Below are 8 crystals of space group P-62m that contain arsenic. Their lattice parameter c and mean nearest-neighbour distance were computed at the PBE level with the unnamed code. The calculations do not produce the mean atomic mass. That value is fixed by the composition of each crystal.

```
crystal      c (Å)  mean atomic mass (u)  mean nearest-neighbour distance (Å)
CaAgAs       4.303                  74.3                                2.846
CaLiAs       4.263                  40.6                                2.839
Mn3Co3Sb2As  3.670                  73.3                                2.455
CrCoAs       3.662                  62.0                                2.399
MnRuAs       3.618                  77.0                                2.519
Mn3Cu3AsP2   3.532                  54.7                                2.382
Mn2As        3.448                  61.6                                2.442
MnFeAs       3.336                  61.9                                2.425
```

The lattice parameter c ranges from 3.336 Å for MnFeAs to 4.303 Å for CaAgAs. So CaAgAs has the largest value, and MnFeAs has the smallest. A tendency appears when we sort by the mean nearest-neighbour distance. As the mean nearest-neighbour distance becomes larger, the lattice parameter c mostly becomes larger. Mn2As and CrCoAs run against this tendency. Although Mn2As has the larger mean nearest-neighbour distance (2.442 Å, compared with 2.399 Å for CrCoAs), its lattice parameter c of 3.448 Å is smaller than the 3.662 Å of CrCoAs.